### Results for point defects in crystals that contain silicon: distance to the site's neighbours, density of states near the Fermi level and change in volume per atom

The following table covers 10 point defects in crystals that contain silicon. It shows their calculated distance to the site's neighbours, density of states near the Fermi level and change in volume per atom, obtained with HSE12 in the unnamed code.

| crystal | crystal structure | defect | mean distance to neighbours (Å) | DOS within 0.4 eV of the Fermi level (states/eV per atom) | change in volume (%) |
|---|---|---|---|---|---|
| Hf2Ni2Si3 | Cmcm | As-doped, cell of 28 atoms | 2.39 | 0.246 | 0.608 |
| Mo5Si3 | I4/mcm | 10% V | 2.48 | 0.374 | −1.260 |
| WSi2 | I4/mmm | Fe-doped, cell of 27 atoms | 2.58 | 0.057 | −0.539 |
| TiCoSi | P-62m | Fe-doped, cell of 27 atoms | 2.59 | 0.292 | 0.114 |
| TiTa2Si2 | P4/mbm | Ge-doped, cell of 30 atoms | 2.62 | 0.202 | 0.461 |
| Si2Ge9C | P3m1 | Bi-doped, cell of 36 atoms | 2.68 | 0.085 | 2.624 |
| Sc2AlSi2 | P4/mbm | Cd-doped, cell of 30 atoms | 2.68 | 0.240 | 1.182 |
| Zr5Si3 | P6_3/mcm | Nb-doped, cell of 32 atoms | 2.76 | 0.338 | −0.871 |
| NiSi | P2_13 | Bi-doped, cell of 32 atoms | 2.81 | 0.198 | 7.317 |
| BaSi2 | P6/mmm | Ca-doped, cell of 36 atoms | 3.40 | 0.419 | −1.209 |

The density of states near the Fermi level is highest for Ca-doped BaSi2 (0.419 states/eV per atom) and lowest for Fe-doped WSi2 (0.057 states/eV per atom). The change in volume per atom and the density of states near the Fermi level tend to move in opposite directions. A crystal with a larger change in volume per atom usually has a lower density of states near the Fermi level. The tendency does not hold everywhere. Take Cd-doped Sc2AlSi2 and Fe-doped WSi2. The change in volume per atom of Cd-doped Sc2AlSi2 is 1.182 % and that of Fe-doped WSi2 is −0.539 %, so Cd-doped Sc2AlSi2 has the larger change in volume per atom. Even so, the density of states near the Fermi level of Cd-doped Sc2AlSi2 is higher than that of Fe-doped WSi2, 0.240 states/eV per atom compared with 0.057 states/eV per atom.